# Sheets that contain bromine: electron affinity, band gap and ionisation energy

Values of electron affinity, band gap and ionisation energy were computed with HSE06@PBE in GPAW 26.7.0 for 10 sheets that contain bromine. They are listed below. Structural relaxation had been carried out beforehand with PBEsol.

```
crystal    electron affinity (eV)  band gap (eV)  ionisation energy (eV)
CaGeBr5Cl                    5.12           2.92                    8.04
ZnGeBr6                      5.11           2.62                    7.73
ZnSnI4Br2                    4.91           2.03                    6.94
ZnSnI2Br4                    4.78           2.52                    7.30
ZnSnBr6                      4.71           3.22                    7.92
Al2PBr                       4.13           1.02                    5.15
ZnSiBr6                      3.96           3.62                    7.58
ZnBr2                        3.03           4.74                    7.77
Mg2GeBr6                     2.89           4.02                    6.91
MgBr2                        2.07           6.07                    8.13
```

A larger electron affinity usually goes together with a smaller band gap in this table. This does not hold for CaGeBr5Cl and Al2PBr: CaGeBr5Cl has the larger electron affinity of the two, 5.12 eV compared with 4.13 eV, while its band gap of 2.92 eV is larger than the 1.02 eV of Al2PBr. The band gap is largest for MgBr2 (6.07 eV) and smallest for Al2PBr (1.02 eV).